### Computed minimum direct gaps of crystals that contain oxygen

I ran HSE06@PBE calculations in GPAW 26.7.0 for 10 crystals that contain oxygen, and the table gives their minimum direct gaps. The crystal structures used here had been relaxed beforehand with PBEsol. Unlike the other columns, the mean atomic mass follows from the formula alone and needs no calculation.

| crystal | minimum direct gap (eV) | mean atomic mass (u) |
|---|---|---|
| Na2CaOF2 (P4/mmm) | 3.8 | 23.34 |
| Al3NO3 (R-3m) | 5.8 | 20.42 |
| Li4SiGeO6 (Cm) | 6.4 | 18.71 |
| SiGe2SnO8 (C2/m) | 3.7 | 35.00 |
| Bi2O3 (P-42_1c) | 2.5 | 93.19 |
| Ge3SnO8 (C2) | 4.6 | 38.72 |
| La2ReO5 (I4/m) | 2.3 | 68.00 |
| CaZnO2 (I4_1/amd) | 4.7 | 34.36 |
| Na4I2O (I4/mmm) | 3.9 | 51.68 |
| NbNO (P2_1/c) | 3.2 | 40.97 |

Crystals with a higher mean atomic mass mostly have a smaller minimum direct gap. Ge3SnO8 does not follow this: its mean atomic mass is higher than that of Na2CaOF2 (38.72 u against 23.34 u), yet its minimum direct gap is larger (4.6 eV against 3.8 eV). At the top of the minimum direct gap range is Li4SiGeO6 with 6.4 eV, and at the bottom is La2ReO5 with 2.3 eV.